Table of transverse speed of sound, elastic constant C11, volume per atom and elastic constant C12: crystals of space group R-3m that contain zinc

This table collects 15 crystals of space group R-3m that contain zinc. Their transverse speed of sound, elastic constant C11, volume per atom and elastic constant C12 were calculated with VASP at the PBEsol level.

```
crystal     transverse speed of sound (km/s)  C11 (GPa)  volume per atom (Å³)  C12 (GPa)
K4ZnP2                                 2.103         33                33.303         11
BaZn                                   1.782         49                31.857         13
ZnPbTe2                                1.557         72                27.625         40
Mg2ZnCdSe4                             2.421        114                20.373         51
MgZnSe2                                2.574        124                19.320         52
ZnPbSe2                                1.740         91                22.980         54
Mg2ZnCdS4                              3.211        143                17.633         57
ZnPbS2                                 1.859        100                20.347         66
ZnCdC2N4                               2.292        120                11.784         76
Mg5Zn2O7                               4.700        322                 9.452         95
Mg2ZnCdO4                              3.620        272                10.347        106
MgZnO2                                 4.030        311                 9.542        110
Sc3Zn2GaO8                             3.903        281                11.462        119
ZnGeN2                                 3.761        444                 9.508        129
CaZn3O4                                3.145        255                10.597        132
```

Looking at elastic constant C11 and transverse speed of sound side by side, most crystals with a higher elastic constant C11 also show a higher transverse speed of sound. One exception is ZnPbSe2. Its elastic constant C11 is higher than that of K4ZnP2 (91 GPa against 33 GPa), yet its transverse speed of sound is lower (1.740 km/s against 2.103 km/s).

The transverse speed of sound spans from 1.557 km/s for ZnPbTe2 up to 4.700 km/s for Mg5Zn2O7. The transverse speed of sound decreases step by step through Mg2ZnCdO4 3.620 km/s, Mg2ZnCdS4 3.211 km/s, Mg2ZnCdSe4 2.421 km/s, a series in which only one element changes, down a single group. The 5 crystals that contain oxygen have a mean transverse speed of sound of 3.880 km/s. The others average 2.330 km/s.